## Calculated surface energy and mean nearest-neighbour distance for films with (111) faces

This memo reports surface energy and mean nearest-neighbour distance for 14 films with (111) faces. All values come from MACE-MPA-0 calculations in MACE 0.3.16.

```
crystal        crystal structure    film  surface energy (J/m²)  mean nearest-neighbour distance (Å)
Ag3Pd(111)            Cu3Au type   7.1 Å                    0.8                               2.8615
Pd(111)                      fcc   4.5 Å                    1.3                               2.7998
MnPt3(111)            Cu3Au type  15.6 Å                    1.7                               2.7607
Cs2SnCl6(111)              Fm-3m   6.2 Å                    0.1                               2.7392
PdTe2(111)                  Pa-3  11.4 Å                    0.4                               2.6962
FePd3(111)            Cu3Au type   4.5 Å                    1.4                               2.6179
Al2Au(111)          antifluorite  10.4 Å                    0.9                               2.5865
GaFe3(111)            Cu3Au type   6.2 Å                    1.7                               2.5420
AlFe3(111)            Cu3Au type  10.4 Å                    2.0                               2.5125
Al2Cu(111)          antifluorite   6.6 Å                    1.1                               2.4607
Fe(111)                      fcc   3.9 Å                    2.0                               2.4418
Ru2P(111)           antifluorite   6.3 Å                    1.6                               2.3941
CeO2(111)               fluorite   6.3 Å                    0.6                               2.3231
Ag2O(111)                  Pn-3m  11.1 Å                    0.5                               2.0953
```

Ag3Pd(111) tops the table in mean nearest-neighbour distance with 2.8615 Å. Ag2O(111) sits at the bottom with 2.0953 Å. These results do not tie the mean nearest-neighbour distance to the surface energy in any consistent way.